## Calculated elastic constant C13, elastic constant C11 and minimum direct gap of crystals that contain tin

For 7 crystals that contain tin, the elastic constant C13, elastic constant C11 and minimum direct gap were calculated with r2SCAN using the unnamed code and are given below.

| crystal | structure | C13 (GPa) | C11 (GPa) | minimum direct gap (eV) |
|---|---|---|---|---|
| Si4SnC5 | I-4m2 | 127.2 | 469.1 | 1.57 |
| SnSiO4 | P-42_1m | 169.0 | 324.6 | 2.91 |
| SnO2 | rutile | 151.9 | 253.9 | 1.77 |
| Sn3N4 | P6_3/m | 78.1 | 165.5 | 0.54 |
| ZnSnP2 | I-42d | 54.1 | 111.8 | 1.25 |
| SnPb2Se3 | P-3m1 | 38.9 | 89.7 | 0.28 |
| Sn2SeS3 | R-3m | 20.5 | 82.4 | 1.08 |

Crystals with a higher elastic constant C13 tend to have a higher elastic constant C11 as well. One departure is seen for SnSiO4, whose elastic constant C13 of 169.0 GPa is higher than the 127.2 GPa of Si4SnC5, while its elastic constant C11 of 324.6 GPa is lower than the 469.1 GPa of Si4SnC5. The highest elastic constant C11 in the table is found for Si4SnC5 (469.1 GPa), the lowest for Sn2SeS3 (82.4 GPa).